Calculated values of effective electron mass and mean nearest-neighbour distance for 13 crystals that contain sodium follow. Method: r2SCAN+D3(BJ), program: VASP 6.6.1.

| crystal | electron mass (mₑ) | mean nearest-neighbour distance (Å) |
|---|---|---|
| Na2Te (antifluorite) | 0.2 | 3.119 |
| Na2La2BiCl5 (I4/mmm) | 0.2 | 2.893 |
| Na2S (rutile) | 0.3 | 2.663 |
| NaSrIn3P4 (P-43m) | 0.1 | 2.641 |
| Na4SrTe2F2 (P4/mmm) | 0.4 | 2.611 |
| Na2CaH2Cl2 (P4/mmm) | 0.6 | 2.515 |
| Na2CdCl2F2 (P4/mmm) | 0.5 | 2.472 |
| Na2O (antifluorite) | 0.4 | 2.358 |
| NaSbP2Se6 (C2) | 0.7 | 2.332 |
| K3NaTeSeO6 (P3) | 1.3 | 2.072 |
| K3NaSe2O6 (P-3) | 1.3 | 2.024 |
| NaLiC2 (Imm2) | 0.8 | 1.820 |
| NaLiSi4N6 (Cm) | 0.5 | 1.789 |

A larger mean nearest-neighbour distance tends to go with a smaller effective electron mass in this set. Compare K3NaTeSeO6 with NaLiSi4N6: mean nearest-neighbour distance 2.072 Å and 1.789 Å, effective electron mass 1.3 mₑ and 0.5 mₑ. Here the larger mean nearest-neighbour distance comes with the larger effective electron mass. Mean effective electron mass: 1.1 mₑ for the 3 entries that contain selenium, 0.4 mₑ for the rest.